Minimum direct gap, Debye temperature and lattice parameter a across a set of crystals with the cubic perovskite structure

The table gives calculated values of the minimum direct gap, Debye temperature and lattice parameter a for 7 crystals with the cubic perovskite structure. The calculations were done in Quantum ESPRESSO with WC. It should be said that the mean atomic mass is taken from the formula and not from the calculations.

```
crystal  mean atomic mass (u)  minimum direct gap (eV)  elastic Debye temperature (K)  a (Å)
KMgF3                    24.1                     7.42                            542  3.994
KCdF3                    41.7                     4.66                            302  4.400
SrHfO3                   62.8                     4.07                            509  4.111
SrZrO3                   45.4                     3.58                            574  4.135
SrTiO3                   36.7                     2.20                            691  3.897
SrSnO3                   50.9                     2.09                            537  4.066
TiGeO3                   33.7                     2.08                            628  3.843
```

The Debye temperature ranges from 302 K for KCdF3 up to 691 K for SrTiO3. As a rough trend, the Debye temperature is lower for crystals whose lattice parameter a is larger. SrZrO3 and SrSnO3 go against this tendency. SrZrO3 has the larger lattice parameter a of the two (4.135 Å against 4.066 Å), but its Debye temperature (574 K) is higher than that of SrSnO3 (537 K). The series SrTiO3 691 K, SrZrO3 574 K, SrHfO3 509 K changes only one element, which moves down a group of the periodic table. The Debye temperature decreases at each step.